**Computed values for crystals of two elements: density of states at the Fermi level and Fermi velocity**

Below, the density of states at the Fermi level and Fermi velocity of 9 crystals of two elements are shown. These values were obtained from PBE calculations in FLEUR. The crystal structures were relaxed beforehand with LDA. This is a different method.

<table>
<tr><th>crystal</th><th>DOS at the Fermi level (states/eV per atom)</th><th>mean Fermi velocity (×10⁵ m/s)</th></tr>
<tr><td>HfN (rock salt)</td><td>0.3</td><td>11.224</td></tr>
<tr><td>ZrN (rock salt)</td><td>0.3</td><td>10.448</td></tr>
<tr><td>GeSn (NiAs type)</td><td>0.5</td><td>10.334</td></tr>
<tr><td>TiN (rock salt)</td><td>0.4</td><td>7.385</td></tr>
<tr><td>VO (rock salt)</td><td>1.1</td><td>4.631</td></tr>
<tr><td>VN (rock salt)</td><td>0.8</td><td>4.584</td></tr>
<tr><td>VSi (rock salt)</td><td>1.0</td><td>3.738</td></tr>
<tr><td>MnSe (NiAs type)</td><td>0.9</td><td>3.162</td></tr>
<tr><td>MnTe (NiAs type)</td><td>1.0</td><td>2.808</td></tr>
</table>

The crystals that contain nitrogen number 4. A mean density of states at the Fermi level of 0.5 states/eV per atom is found for them, against 0.9 states/eV per atom for the rest. Crystals with a higher density of states at the Fermi level mostly have a lower Fermi velocity. This is a tendency, not a strict rule. VO is an exception. Its density of states at the Fermi level is higher than that of MnSe (1.1 states/eV per atom against 0.9 states/eV per atom). Yet its Fermi velocity, 4.631 ×10⁵ m/s, is higher than that of MnSe, 3.162 ×10⁵ m/s.